# Computed values of minimum direct gap, minimum optical phonon frequency and density for crystals that contain oxygen

Using HISS in the unnamed plane-wave code, the minimum direct gap, minimum optical phonon frequency and density were calculated for 8 crystals that contain oxygen, and these values make up the table below. The column for mean atomic mass follows from the formula alone and is therefore not a calculated result.

| crystal | structure | minimum direct gap (eV) | min. optical phonon at Γ (cm⁻¹) | density (g/cm³) | mean atomic mass (u) |
|---|---|---|---|---|---|
| LaAgO2 | R-3m | 4.696 | 87 | 5.979 | 70 |
| CdO | wurtzite | 1.883 | 66 | 6.664 | 64 |
| BaSr3O4 | Pm-3m | 4.566 | 96 | 5.336 | 58 |
| SnO2 | rutile | 4.389 | 139 | 7.092 | 50 |
| LiNbO2 | P6_3/mmc | 2.749 | 70 | 5.848 | 33 |
| TiO2 | P4_2/mnm | 4.196 | 108 | 4.348 | 27 |
| MgSiO3 | Cmcm | 8.638 | 211 | 4.178 | 20 |
| MgO2 | Pa-3 | 8.136 | 233 | 3.358 | 19 |

Of all the crystals in the table, MgO2 has the highest minimum optical phonon frequency at 233 cm⁻¹, while CdO has the lowest minimum optical phonon frequency at 66 cm⁻¹. There is a tendency in the table for a higher mean atomic mass to go together with a lower minimum optical phonon frequency, even if not every crystal fits it. One exception can be seen when comparing BaSr3O4 with LiNbO2. Although BaSr3O4 has the higher mean atomic mass (58 u against 33 u), its minimum optical phonon frequency of 96 cm⁻¹ is higher than that of LiNbO2, which is 70 cm⁻¹.